# Crystals that contain tantalum compared by density of states near the Fermi level and mean nearest-neighbour distance

Here we compare 8 crystals that contain tantalum. For each one the table gives the density of states near the Fermi level and mean nearest-neighbour distance. The values come from rSCAN calculations in VASP 6.6.1.

| crystal | DOS within 0.2 eV of the Fermi level (states/eV per atom) | mean nearest-neighbour distance (Å) |
|---|---|---|
| TaB2 (P6/mmm) | 0.319 | 2.000 |
| TaCrC2 (P4/mmm) | 0.212 | 2.165 |
| TiTaC2 (R-3m) | 0.286 | 2.194 |
| ZrTaC2 (P4/mmm) | 0.268 | 2.276 |
| TiTa3P4 (Pm-3m) | 0.670 | 2.513 |
| TaGe (zinc blende) | 0.685 | 2.522 |
| Ta2NbGe3 (P-3m1) | 0.618 | 2.614 |
| Ta6AlSb (Pm-3) | 1.104 | 2.671 |

At the top of the mean nearest-neighbour distance scale stands Ta6AlSb, with 2.671 Å. At the bottom stands TaB2, with 2.000 Å. As a rule, a larger mean nearest-neighbour distance comes with a higher density of states near the Fermi level. The rule is a tendency, not a law. An exception is ZrTaC2 against TaB2. Its mean nearest-neighbour distance is larger (2.276 Å against 2.000 Å), yet its density of states near the Fermi level is lower (0.268 states/eV per atom against 0.319 states/eV per atom).